This table holds band gap and effective hole mass for 9 crystals that contain lithium, all calculated in SIESTA 5.4.2 at the PW91 level. Geometry came from a prior PBE relaxation.

| crystal | structure | band gap (eV) | hole mass (mₑ) |
|---|---|---|---|
| Li2V3MnO8 | R3m | 0.309 | 2.44 |
| Li2AgAuPd2O4 | Pmm2 | 0.314 | 0.49 |
| Li2NbBiO6 | R3 | 1.441 | 2.26 |
| SrLi4Se2Br2 | P4/mmm | 2.725 | 0.86 |
| Li2TaSbO6 | R-3 | 2.735 | 2.31 |
| Li2HfWO6 | R3 | 3.000 | 2.32 |
| NaLiNb2O6 | R3 | 3.129 | 2.84 |
| Li2TaNbO6 | C2/c | 3.773 | 1.64 |
| Li2TaNbO6 | R3 | 4.045 | 1.80 |

Band gap ranges from 0.309 eV for Li2V3MnO8 to 4.045 eV for Li2TaNbO6 (R3). The table gives no clear connection between band gap and effective hole mass.